For 12 crystals of space group P3m1 that contain carbon, the Young's modulus, transverse speed of sound and bulk modulus given below were calculated with SevenNet-l3i5, using SevenNet 0.13.0. The mean atomic mass is determined by the formula and requires no calculation.

```
crystal      mean atomic mass (u)  Young's modulus (GPa)  transverse speed of sound (km/s)  bulk modulus (GPa)
ScTaInC                     88.18                    155                              2.63                 126
ZrAlWC                      78.51                    147                              2.55                 134
Ti3V3Al2C4                  33.20                    205                              4.15                 158
TiTa3Al2C2                  83.59                    189                              2.74                 168
NbGeC2                      47.39                    179                              3.38                 177
Ti3Ta3Al2C4                 65.70                    225                              3.23                 184
TaMoAsC                     90.96                    202                              2.64                 195
ZrHfCO                      74.43                    172                              2.56                 208
ZrNbCN                      52.54                    358                              4.37                 280
HfVCN                       63.86                    307                              3.40                 291
NbVCN                       42.47                    277                              3.84                 323
ZrMo3CN3                    54.14                    289                              3.56                 356
```

The bulk modulus and the Young's modulus tend to increase together across the table. Contrary to this tendency, the Young's modulus of ZrHfCO (172 GPa) is lower than that of Ti3V3Al2C4 (205 GPa), even though the bulk modulus of ZrHfCO (208 GPa) is higher than that of Ti3V3Al2C4 (158 GPa).

The tendency is also not followed by NbVCN relative to ZrNbCN: with a higher bulk modulus (323 GPa as opposed to 280 GPa), NbVCN has a lower Young's modulus (277 GPa as opposed to 358 GPa). Averaged over the 4 crystals that contain nitrogen, the bulk modulus is 312 GPa. Over the other crystals it is 169 GPa.